### Record of lattice parameter a and density for crystals with the fcc structure

Below: lattice parameter a and density for 14 crystals with the fcc structure, as calculated with r2SCAN in VASP.

```
crystal,a (Å),density (g/cm³)
Be,3.162,1.9
Mo,3.993,10.0
Rb,7.265,1.5
Cl,4.357,2.9
As,4.245,6.5
Hf,4.468,13.3
Cs,7.901,1.8
Co,3.489,9.2
Sn,4.783,7.2
Bi,4.999,11.1
Tc,3.859,11.2
Ti,4.117,4.6
Au,4.125,18.6
Zn,3.856,7.6
```

The largest lattice parameter a in the table was found for Cs, at 7.901 Å. The smallest lattice parameter a was that of Be, at 3.162 Å. No clear tendency linked the lattice parameter a to the density among these crystals.